The density of states near the Fermi level and change in volume per atom of 16 point defects in crystals that contain silicon were determined by r2SCAN calculations in VASP 6.6.1 and are presented below.

```
crystal      crystal structure                      defect  DOS within 0.4 eV of the Fermi level (states/eV per atom)  change in volume (%)
ZrTiSi2                 Pmc2_1                      25% Nb                                                      0.367                 −2.08
WSi2                    I4/mmm                    5.56% Fe                                                      0.220                  0.47
CoNiPt2Si2                 R3m                    12.5% Zn                                                      0.555                  0.45
La3Si2                  P4/mbm  Ge-doped, cell of 30 atoms                                                      0.893                  0.16
Ti3Co3SiGe2                P-6  Ga-doped, cell of 27 atoms                                                      0.668                  0.15
ZrTiSi4                   F222  Ta-doped, cell of 36 atoms                                                      0.318                 −1.30
Si5Ge2C3                    Cm                    6.67% Ga                                                      0.119                 −0.55
FeSi                 CsCl type  Ge-doped, cell of 32 atoms                                                      0.462                  0.94
TiPdPt2Si4                  Pm                    12.5% Sb                                                      0.494                  4.43
NbSiAs                  P4/nmm  Zr-doped, cell of 24 atoms                                                      0.232                  1.37
RuSi                 CsCl type  Ge-doped, cell of 32 atoms                                                      0.131                  0.68
Si2GeC                    P3m1  Bi-doped, cell of 36 atoms                                                      0.208                  2.42
HfTiSi4                   Amm2                      25% Ga                                                      0.278                  2.11
Si3C                     P-4m2                    4.17% Al                                                      0.163                 −0.12
V3Si                     Pm-3n  Mo-doped, cell of 32 atoms                                                      1.145                  0.55
Si4GeC3                   Amm2                     8.33% B                                                      0.072                  1.26
```

The change in volume per atom and the density of states near the Fermi level do not appear to be correlated in any systematic way for these crystals. Among the crystals considered, Mo-doped V3Si has the highest density of states near the Fermi level (1.145 states/eV per atom), while Si4GeC3 with 8.33% B has the lowest (0.072 states/eV per atom).